Minimum direct gap, electron affinity and ionisation energy of films that contain oxygen

Listed below are 10 films that contain oxygen together with their minimum direct gap, electron affinity and ionisation energy. All values were calculated with HSE06 using VASP. All structures had been relaxed beforehand, with PBE.

| crystal | crystal structure | film | minimum direct gap (eV) | electron affinity (eV) | ionisation energy (eV) |
|---|---|---|---|---|---|
| LaLuO3(11-20) | P3m1 | 7.5 Å | 4.191 | 1.20 | 5.113 |
| Al2O3(0001) | R-3c | 4.4 Å | 4.849 | 1.91 | 6.747 |
| MgO(0001) | P6_3/mmc | 6.3 Å | 4.958 | 1.94 | 6.669 |
| Ba2LaNbO6(010) | C2/m | 12.3 Å | 3.647 | 2.24 | 5.887 |
| Na2HgO2(110) | – | 7 Å, Hg at the surface | 3.421 | 2.45 | 5.840 |
| Mg2ZnCdO4(11-20) | P3m1 | 8.4 Å | 2.977 | 3.69 | 6.671 |
| Cu3AuSO(11-20) | R3m | 6.6 Å | 2.237 | 3.78 | 5.978 |
| MgTi2O5(010) | Cmcm | 9.8 Å | 4.353 | 4.55 | 8.741 |
| TiSnO4(010) | Cmmm | 10.1 Å | 3.029 | 5.18 | 8.207 |
| SnO2(100) | Pbcn | 4.8 Å | 2.647 | 6.38 | 9.029 |

For SnO2(100), an ionisation energy of 9.029 eV is calculated, which is the highest in the table. The lowest ionisation energy is that of LaLuO3(11-20), 5.113 eV. A tendency can be seen for the ionisation energy to be higher in crystals whose electron affinity is larger. This does not hold for every pair. Na2HgO2(110) has a larger electron affinity than Al2O3(0001) (2.45 eV against 1.91 eV), but a lower ionisation energy (5.840 eV against 6.747 eV).